## Computed volume per atom and density for crystals of space group P4/mmm that contain selenium

The following 10 crystals of space group P4/mmm that contain selenium are shown with volume per atom and density. The calculations used PBE and were run in VASP. The mean atomic mass was not calculated with the other values. It is taken from the formula.

\begin{tabular}{lrrr}
\hline
crystal & mean atomic mass (u) & volume per atom (Å³) & density (g/cm³) \\
\hline
Pb4Te3Se & 161 & 34.18 & 7.84 \\
HfIn2Se5 & 100 & 22.55 & 7.39 \\
CdSe2 & 90 & 25.33 & 5.91 \\
MgCd3Se3 & 85 & 25.39 & 5.59 \\
Cs2NdSe & 122 & 43.94 & 4.62 \\
GaInSeS4 & 56 & 20.96 & 4.43 \\
ZnSeS & 59 & 22.50 & 4.34 \\
MgCd2SeS2 & 65 & 25.03 & 4.34 \\
TiSeF2 & 41 & 19.00 & 3.60 \\
TiSb2Se2 & 90 & 46.18 & 3.23 \\
\hline
\end{tabular}

The volume per atom is largest for TiSb2Se2 (46.18 Å³) and smallest for TiSeF2 (19.00 Å³). Where the mean atomic mass is higher, the volume per atom is mostly larger as well. HfIn2Se5 and MgCd3Se3 go against this. The mean atomic mass of HfIn2Se5 is higher, 100 u against 85 u. Yet its volume per atom is smaller, 22.55 Å³ against 25.39 Å³.

With PBE, volumes usually come out slightly too large. The densities are therefore slightly too low.